We look at 9 crystals of three elements in this table. The density and volume per atom were calculated with PET-MAD-S 1.6, using UPET. The column for mean atomic mass needs no calculation. The formula gives it directly.

| crystal | structure | density (g/cm³) | mean atomic mass (u) | volume per atom (Å³) |
|---|---|---|---|---|
| In4Sb3I3 | P2/m | 5.75 | 120.53 | 34.806 |
| Cd4Se3S | Cm | 5.34 | 89.83 | 27.925 |
| ZnBeS2 | P-4m2 | 3.40 | 34.63 | 16.917 |
| GaIn2N3 | P3m1 | 6.66 | 56.90 | 14.177 |
| ZrWC | Ima2 | 11.91 | 95.69 | 13.341 |
| TiSnO4 | Pnc2 | 5.74 | 38.43 | 11.116 |
| Nb3Mo5N8 | Cm | 8.69 | 54.41 | 10.396 |
| WMoN2 | Pnnm | 12.80 | 76.95 | 9.981 |
| CoNiB2 | Amm2 | 7.49 | 34.81 | 7.720 |

The volume per atom spans a range from 7.720 Å³ for CoNiB2 to 34.806 Å³ for In4Sb3I3. Compare the density with the volume per atom. On the whole, a higher density comes with a smaller volume per atom. In4Sb3I3 and ZnBeS2 break the pattern. In4Sb3I3 has the higher density, at 5.75 g/cm³ against 3.40 g/cm³. Its volume per atom, 34.806 Å³, is larger than the 16.917 Å³ of ZnBeS2. It may seem odd that In4Sb3I3 is denser than ZnBeS2, since its volume per atom is larger. The answer lies in the masses. The mean atomic mass of In4Sb3I3 is 120.53 u, and that of ZnBeS2 is 34.63 u. Density divides mass by volume, so the higher mass wins. A similar density does not mean a similar volume per atom. In4Sb3I3 and TiSnO4 show this: 5.75 g/cm³ and 5.74 g/cm³ for the density, but 34.806 Å³ and 11.116 Å³ for the volume per atom.